### Computed volume per atom, density and formation energy of crystals that contain lanthanum

For 10 crystals that contain lanthanum, volume per atom, density and formation energy were calculated with LDA in VASP. The table sums up what came out. The mean atomic mass column is worked out from the formula and is not an output of the calculations.

| crystal | volume per atom (Å³) | mean atomic mass (u) | density (g/cm³) | formation energy (eV/atom) |
|---|---|---|---|---|
| LaAl2BiO6 (P4_2/mcm) | 10.5 | 49.8 | 7.9 | -3.1446 |
| LaLuScAlO6 (R3) | 11.4 | 48.2 | 7.0 | -3.7942 |
| LaMgScO4 (I4mm) | 11.7 | 38.9 | 5.5 | -3.3705 |
| LaScTa2O8 (C2) | 11.9 | 56.1 | 7.8 | -3.5425 |
| La2LuAlO6 (C2/m) | 12.3 | 57.6 | 7.8 | -3.7762 |
| LaO2 (I4/mmm) | 12.9 | 57.0 | 7.3 | -2.8461 |
| LaYO3 (C2/m) | 14.1 | 55.2 | 6.5 | -3.8655 |
| La3YO6 (P3m1) | 14.9 | 60.2 | 6.7 | -3.8204 |
| LaFeAsO (P4/nmm) | 16.3 | 71.4 | 7.3 | -2.0450 |
| LaY3 (Cu3Au type) | 30.4 | 101.4 | 5.5 | 0.0254 |

Sorting by mean atomic mass mostly sorts by volume per atom as well: crystals with a higher mean atomic mass generally show a larger volume per atom. The trend breaks for LaAl2BiO6 and LaMgScO4. With 49.8 u against 38.9 u, the mean atomic mass of LaAl2BiO6 is higher, while its volume per atom of 10.5 Å³ is smaller than the 11.7 Å³ of LaMgScO4.

Another exception is La2LuAlO6 compared with LaYO3. La2LuAlO6 has the higher mean atomic mass (57.6 u against 55.2 u), yet its volume per atom of 12.3 Å³ is smaller than the 14.1 Å³ of LaYO3. Of all the crystals listed, LaY3 has the largest volume per atom (30.4 Å³) and LaAl2BiO6 the smallest (10.5 Å³).